Below are 12 crystals of space group P3m1 that contain selenium. Their volume per atom, density and formation energy were calculated using SevenNet-0 as implemented in SevenNet 0.13.0. Unlike the other columns, the mean atomic mass comes straight from the formula rather than from the calculations.

| crystal | volume per atom (Å³) | density (g/cm³) | formation energy (eV/atom) | mean atomic mass (u) |
|---|---|---|---|---|
| Cd3HgSe2S2 | 28.3 | 5.6 | -0.5077 | 95.0 |
| Cd6TeSeS4 | 28.4 | 4.9 | -0.5935 | 84.1 |
| MgZn2SeS2 | 22.3 | 3.7 | -0.9467 | 49.7 |
| CdSn2Te2Se | 29.5 | 6.4 | -0.3691 | 114.0 |
| MgHg2SeS2 | 27.0 | 5.8 | -0.5220 | 94.8 |
| Li3LaSeC | 16.0 | 4.3 | -0.5456 | 41.8 |
| Ca4SbAsSe | 33.2 | 3.1 | -1.2274 | 62.3 |
| HgPb2Te2Se | 41.4 | 6.4 | -0.3164 | 158.2 |
| Mg2Cd2TeSe3 | 30.1 | 4.4 | -0.8582 | 79.7 |
| Zn6Hg2SeS7 | 22.2 | 5.1 | -0.6026 | 68.6 |
| MgCd2SeS2 | 26.4 | 4.1 | -0.8604 | 65.4 |
| SnPb2SeS2 | 27.4 | 6.8 | -0.5049 | 112.7 |

On the whole, the density is higher where the formation energy is higher. Not every pair fits. Li3LaSeC has a formation energy of -0.5456 eV/atom and Zn6Hg2SeS7 one of -0.6026 eV/atom, yet the density of Li3LaSeC (4.3 g/cm³) is lower than that of Zn6Hg2SeS7 (5.1 g/cm³).

The series MgZn2SeS2 3.7 g/cm³, MgCd2SeS2 4.1 g/cm³, MgHg2SeS2 5.8 g/cm³ changes one element down a group, and the density increases each time. At the top end, SnPb2SeS2 reaches a density of 6.8 g/cm³, and at the bottom end Ca4SbAsSe has 3.1 g/cm³. Averaged over the 4 crystals that contain mercury, the density is 5.7 g/cm³. For the others it is 4.7 g/cm³. Some of these crystals exist only on paper, and calculations of this sort do not show which of them can be made.